For 11 crystals of space group Cmce, the densities were calculated with r2SCAN in VASP. The values are given below. The mean atomic mass requires no calculation beyond the formula.

| crystal | mean atomic mass (u) | density (g/cm³) |
|---|---|---|
| Bi | 208.98 | 11.05 |
| Pb | 207.20 | 9.46 |
| Cr | 52.00 | 7.30 |
| Sn | 118.71 | 6.60 |
| I | 126.90 | 4.91 |
| Se | 78.97 | 4.28 |
| Se2C | 56.65 | 3.02 |
| Sr | 87.62 | 2.55 |
| Cl | 35.45 | 2.12 |
| Mg | 24.30 | 1.70 |
| H | 1.01 | 0.12 |

Bi has the highest density (11.05 g/cm³) and H the lowest density (0.12 g/cm³). As a rule, the mean atomic mass rises with the density in this table. Against the tendency, the mean atomic mass of Cr is lower than that of Sr (52.00 u against 87.62 u), although Cr has the higher density (7.30 g/cm³ against 2.55 g/cm³). The lower density of Sr compared with Cr, despite its heavier atoms, follows from the volume per atom, which is 57.1 Å³ for Sr against 11.8 Å³ for Cr. Density being mean atomic mass divided by volume per atom, this explains it.